### Mean nearest-neighbour distance, maximum zone-centre phonon frequency without LO shift and Young's modulus of crystals of the CsCl type

Each row of the table is one of 10 crystals of the CsCl type. The columns hold mean nearest-neighbour distance, maximum zone-centre phonon frequency without LO shift and Young's modulus. These were obtained from calculations with r2SCAN in GPAW.

| crystal | mean nearest-neighbour distance (Å) | max. phonon at Γ, no LO shift (cm⁻¹) | Young's modulus (GPa) |
|---|---|---|---|
| LiMg | 2.98 | 334.18 | 43 |
| AlNi | 2.48 | 310.91 | 214 |
| AlRh | 2.59 | 286.45 | 261 |
| AlPd | 2.65 | 238.29 | 156 |
| ZrRu | 2.82 | 186.92 | 227 |
| GaIr | 2.62 | 177.00 | 168 |
| ScAg | 2.96 | 164.46 | 95 |
| YIn | 3.24 | 131.05 | 61 |
| YAg | 3.14 | 121.38 | 81 |
| LaAg | 3.31 | 96.07 | 51 |

Crystals with a larger mean nearest-neighbour distance mostly have a lower Young's modulus. Compare ZrRu with GaIr. The mean nearest-neighbour distance is 2.82 Å for ZrRu and 2.62 Å for GaIr, so it is larger for ZrRu. The Young's modulus is 227 GPa for ZrRu and 168 GPa for GaIr, which is higher for ZrRu. The comparison of YIn with LiMg gives another exception. YIn reaches the larger mean nearest-neighbour distance of the two, with 3.24 Å for YIn and 2.98 Å for LiMg. For Young's modulus, the value of YIn is higher, with 61 GPa for YIn and 43 GPa for LiMg. For AlRh the mean nearest-neighbour distance is 2.59 Å, and for GaIr it is 2.62 Å. These are close. The Young's modulus is 261 GPa and 168 GPa, which is a clear difference.